Comparing bulk modulus and effective electron mass in crystals that contain oxygen

This table collects calculated values for 8 crystals that contain oxygen. The properties shown are bulk modulus and effective electron mass, and every value comes from r2SCAN+D3(BJ) calculations in the unnamed plane-wave code.

| crystal | structure | bulk modulus (GPa) | electron mass (mₑ) |
|---|---|---|---|
| Sc3Zn2GaO8 | R-3m | 173.85 | 0.348 |
| Na2TaNbO6 | R3 | 93.08 | 2.779 |
| BaSrZn2S2O2 | Amm2 | 73.09 | 0.433 |
| TiSiO4 | Cmmm | 274.93 | 0.922 |
| PH2C8OF3 | P-1 | 13.46 | 3.302 |
| ScZnGaO4 | Imma | 180.34 | 0.314 |
| CdHg3O4 | Pm | 65.28 | 1.641 |
| YInO3 | R32 | 164.01 | 0.350 |

In this table, a larger effective electron mass mostly comes with a lower bulk modulus. We should read this as a tendency, since not every pair of crystals follows it. TiSiO4 does not follow this pattern. Its effective electron mass of 0.922 mₑ is larger than the 0.348 mₑ of Sc3Zn2GaO8, yet its bulk modulus, 274.93 GPa, is higher than that of Sc3Zn2GaO8 (173.85 GPa). Taking the mean effective electron mass over the 3 crystals that contain zinc gives 0.365 mₑ. For the remaining crystals, the mean is 1.799 mₑ.